Below are density of states near the Fermi level, change in volume per atom and distance to the site's neighbours for 11 point defects in crystals that contain nitrogen. All numbers come from LAK calculations run in VASP 6.6.1.

| crystal | crystal structure | defect | DOS within 0.4 eV of the Fermi level (states/eV per atom) | change in volume (%) | mean distance to neighbours (Å) |
|---|---|---|---|---|---|
| WN | WC type | 25% Sb | 0.337 | 10.869 | 2.39 |
| CrMoN2 | P6_3/mmc | 25% Ti | 0.647 | −0.436 | 2.13 |
| TiMoN2 | P-6m2 | 25% C, +0.8% biaxial strain in the (0001) plane | 0.423 | 0.182 | 2.17 |
| MoN | P6_3mc | 12.5% Ir | 0.343 | 1.152 | 2.29 |
| TiN | rock salt | 12.5% Pd | 0.520 | 3.219 | 2.29 |
| Zr2HfTiN4 | R3m | 25% Ta | 0.360 | −1.645 | 2.21 |
| Zr3Ti4N7 | Immm | 25% Sn | 0.386 | 5.862 | 2.33 |
| HfTi5N6 | P2/m | 10% W | 0.395 | 0.233 | 2.19 |
| HfTi4N5 | C2/m | S-doped, cell of 30 atoms | 0.413 | 3.832 | 2.40 |
| Hf2Ti3N5 | I4/mmm | 20% O | 0.412 | 0.388 | 2.21 |
| ZrTaNb2N4 | P3m1 | Sb-doped, −2.4% biaxial strain in the (0001) plane, cell of 32 atoms | 0.250 | 1.152 | 2.35 |

Sorting by distance to the site's neighbours puts the crystals roughly, but not strictly, in order of rising change in volume per atom. Compare Zr2HfTiN4 with 25% Ta with TiMoN2 with 25% C. The distance to the site's neighbours of Zr2HfTiN4 with 25% Ta is 2.21 Å, that of TiMoN2 with 25% C 2.17 Å, and yet the change in volume per atom of Zr2HfTiN4 with 25% Ta (−1.645 %) is smaller than that of TiMoN2 with 25% C (0.182 %). Compare WN with 25% Sb and S-doped HfTi4N5. Their distances to the site's neighbours almost match (2.39 Å, 2.40 Å), while their changes in volume per atom differ clearly (10.869 %, 3.832 %).